Using ABINIT 10.8.3 at the PBE level, we obtain the band gap and mean nearest-neighbour distance for 7 crystals that contain aluminium. The table below summarizes them.

```
crystal	band gap (eV)	mean nearest-neighbour distance (Å)
Al3Ni2 (P-3m1)	0.0	2.44
Al2O3 (R-3)	5.7	1.87
AlNi (P4/mmm)	0.0	2.51
Ta2AlB6 (R-3m)	0.0	1.96
ZrAlIn2BO6 (R3m)	2.5	1.82
Al2SbP (P-4m2)	0.6	2.49
CaLiAlF6 (P-31m)	2.3	1.96
```

Crystals with a larger band gap mostly have a smaller mean nearest-neighbour distance. Compare Al2SbP with Ta2AlB6. The band gap of Al2SbP is larger (0.6 eV against 0.0 eV), while its mean nearest-neighbour distance is larger (2.49 Å against 1.96 Å).

Measured band gaps usually exceed those that PBE gives.